The volume per atom and formation energy of crystals of space group C2/m

Below you will find 13 crystals of space group C2/m. Their volume per atom and formation energy were calculated with r2SCAN, and VASP 6.6.1 was the program used. The mean atomic mass in the table is not a calculated result. It follows directly from the chemical formula.

```
crystal    mean atomic mass (u)  volume per atom (Å³)  formation energy (eV/atom)
GaInCu2O4                 46.95                  12.4                       -1.42
HfNb2N3                   67.72                  11.1                       -1.49
Al3Ni2Cu3                 48.62                  12.2                       -0.30
ZrHfTiN3                  59.93                  11.1                       -1.89
Hf3WO8                    70.61                  12.2                       -3.29
KAg3Se2                   86.77                  24.2                       -0.51
Mg3CoF8                   23.65                  10.9                       -3.48
Mg2ZnCdS4                 44.33                  18.0                       -1.16
HfTi2SiO8                 35.86                  10.2                       -3.32
Sc3In2N5                  43.45                  12.0                       -1.27
Sc6AlInN8                 32.72                  11.3                       -1.77
TiRu3O8                   39.92                  10.5                       -1.70
GeBiSbTe4                130.54                  30.8                        0.04
```

Next, compare formation energy and volume per atom. In this table, a higher formation energy usually goes along with a larger volume per atom. Exceptions do occur, such as HfNb2N3 compared with Hf3WO8. With -1.49 eV/atom against -3.29 eV/atom, HfNb2N3 has the higher formation energy, but its volume per atom (11.1 Å³) is smaller than that of Hf3WO8 (12.2 Å³). Another counterexample comes from Al3Ni2Cu3 and Mg2ZnCdS4. If you look at the formation energy, Al3Ni2Cu3 has the higher value (-0.30 eV/atom against -1.16 eV/atom). Now look at the volume per atom. Here Al3Ni2Cu3 has 12.2 Å³ and Mg2ZnCdS4 has 18.0 Å³, so the volume per atom of Al3Ni2Cu3 is smaller than that of Mg2ZnCdS4. Remember that some of these crystals exist only on paper, and calculations of this kind do not show whether all of them can be made.